Comparing minimum direct gaps in crystals that contain oxygen

We calculated the minimum direct gaps of 9 crystals that contain oxygen with M11-L, using VASP. The results are shown in the table below. The crystal structures used here were relaxed beforehand with a different method, r2SCAN. The mean atomic mass is given for reference. It follows from the formula and is not something the calculations produce.

```json
[
  {"crystal": "YBiO4 (C2/c)", "minimum direct gap (eV)": 1.17, "mean atomic mass (u)": 60.31},
  {"crystal": "LaBiO4 (C2/c)", "minimum direct gap (eV)": 1.33, "mean atomic mass (u)": 68.65},
  {"crystal": "KNaNb2O6 (R3m)", "minimum direct gap (eV)": 2.73, "mean atomic mass (u)": 34.39},
  {"crystal": "RbKNb2O6 (R3m)", "minimum direct gap (eV)": 2.85, "mean atomic mass (u)": 40.64},
  {"crystal": "KLiNb2O6 (R3m)", "minimum direct gap (eV)": 2.98, "mean atomic mass (u)": 32.78},
  {"crystal": "AlCuO2 (P6_3/mmc)", "minimum direct gap (eV)": 3.25, "mean atomic mass (u)": 30.63},
  {"crystal": "CaO (rock salt)", "minimum direct gap (eV)": 4.65, "mean atomic mass (u)": 28.04},
  {"crystal": "ZrSiO4 (I4_1/amd)", "minimum direct gap (eV)": 5.21, "mean atomic mass (u)": 30.55},
  {"crystal": "MgO (rock salt)", "minimum direct gap (eV)": 5.64, "mean atomic mass (u)": 20.15}
]
```

There is a tendency in the table: where the mean atomic mass is higher, the minimum direct gap is usually smaller. It is a tendency, not a strict law, so some crystals may not follow it. We can see an exception when we compare LaBiO4 with YBiO4. LaBiO4 has the higher mean atomic mass (68.65 u against 60.31 u), and yet its minimum direct gap of 1.33 eV is larger than the 1.17 eV of YBiO4. For AlCuO2 the mean atomic mass is 30.63 u, and for ZrSiO4 it is 30.55 u, which is very close. The minimum direct gap of the two is not close at all: 3.25 eV compared with 5.21 eV. The crystal with the largest minimum direct gap is MgO (5.64 eV), and the one with the smallest minimum direct gap is YBiO4 (1.17 eV).